Crystals with the half-Heusler structure and their calculated band gaps

Listed below are the calculated band gaps of 9 crystals with the half-Heusler structure. The calculations were done with G0W0@PBEsol in VASP 6.6.1. The crystal structures used here had been relaxed beforehand with PBEsol. The column with the mean atomic mass contains no calculated values. These follow from the formula of each crystal.

| crystal | mean atomic mass (u) | band gap (eV) |
|---|---|---|
| ScPdSb | 91.05 | 0.45 |
| VRuSb | 91.26 | 0.54 |
| VCoSi | 45.99 | 0.81 |
| ZrPdSi | 75.24 | 1.05 |
| LiZnAs | 49.08 | 1.41 |
| HfPtGe | 148.73 | 1.46 |
| LiMgAs | 35.39 | 1.99 |
| LiMgP | 20.74 | 2.36 |
| LiMgN | 15.08 | 3.63 |

Of all entries, LiMgN shows the largest band gap, at 3.63 eV, while ScPdSb shows the smallest band gap, at 0.45 eV. In most cases, a higher mean atomic mass goes together with a smaller band gap.

A comparison of HfPtGe with VCoSi runs against this tendency: HfPtGe has a higher mean atomic mass (148.73 u against 45.99 u), and yet its band gap, 1.46 eV, is larger than the 0.81 eV of VCoSi. The series LiMgN 3.63 eV, LiMgP 2.36 eV, LiMgAs 1.99 eV differs in a single element, taken from successive rows of one group, and the band gap drops steadily along it.